Each row of the table is one of 14 crystals of space group Pmmm, and the columns give the Poisson's ratio and density. These values were obtained by calculation with EAM in LAMMPS.

| crystal | Poisson's ratio | density (g/cm³) |
|---|---|---|
| NiPdPt2 | 0.3838 | 16.7 |
| FePt2Mo | 0.3764 | 15.8 |
| Fe3Ni5Pt4 | 0.3719 | 14.3 |
| FeCoPdPt | 0.3695 | 13.3 |
| CoNi2Pt | 0.3583 | 13.3 |
| Ni3Au | 0.3611 | 12.4 |
| Fe3Pd4Pt | 0.3498 | 12.0 |
| Fe5Ni4Pt | 0.3517 | 10.2 |
| CoAg3 | 0.3437 | 10.1 |
| Co2NiPd | 0.3544 | 9.6 |
| Fe2Ni5Pd | 0.3295 | 9.1 |
| CoNiCu2 | 0.2978 | 8.9 |
| Fe6Co5Ni | 0.3396 | 8.4 |
| Fe7Ni | 0.3227 | 8.1 |

For density, the table runs from 8.1 g/cm³ for Fe7Ni up to 16.7 g/cm³ for NiPdPt2. In this table, density and Poisson's ratio tend to move in the same direction, with a higher density in most cases pairing with a higher Poisson's ratio. Not every pair follows this rule. Fe3Pd4Pt has a higher density than Co2NiPd (12.0 g/cm³ against 9.6 g/cm³), yet its Poisson's ratio is lower: 0.3498 against 0.3544. Group the crystals by whether they contain platinum. The 7 that do have a mean density of 13.7 g/cm³, the others one of 9.5 g/cm³.